Table of volume per atom, density, density of states near the Fermi level and band gap for crystals that contain cadmium

This entry gives volume per atom, density, density of states near the Fermi level and band gap for 8 crystals that contain cadmium. The values come from LDA calculations in VASP 6.6.1.

| crystal | structure | volume per atom (Å³) | density (g/cm³) | DOS within 0.2 eV of the Fermi level (states/eV per atom) | band gap (eV) |
|---|---|---|---|---|---|
| CdCo | P6/mmm | 16.127 | 8.82 | 0.969 | 0.00 |
| Cd2SnTeSe2 | I4/mmm | 24.636 | 7.07 | 0.237 | 0.00 |
| CdTe | rock salt | 26.267 | 7.58 | 0.445 | 0.00 |
| Al2Cd | CdI2 type | 17.670 | 5.21 | 0.339 | 0.00 |
| GaCdCu | Pmmm | 17.090 | 7.96 | 0.307 | 0.00 |
| LiGaCdPt | F-43m | 15.070 | 10.58 | 0.285 | 0.00 |
| LaCd2Ru2B | P4/mmm | 17.573 | 9.08 | 0.640 | 0.00 |
| Mg2Cd | antifluorite | 23.642 | 3.77 | 0.478 | 0.00 |

There is a tendency here. Crystals with a higher density usually have a smaller volume per atom. CdTe goes against this: its density is higher than that of Al2Cd (7.58 g/cm³ against 5.21 g/cm³), yet its volume per atom is larger (26.267 Å³ against 17.670 Å³).

The mean atomic mass of CdTe is 120 u, against 55 u for Al2Cd. This is why CdTe is the denser of the two, despite its larger volume per atom. The volume per atom of CdTe is 26.267 Å³, the largest here. The volume per atom of LiGaCdPt is 15.070 Å³, the smallest here.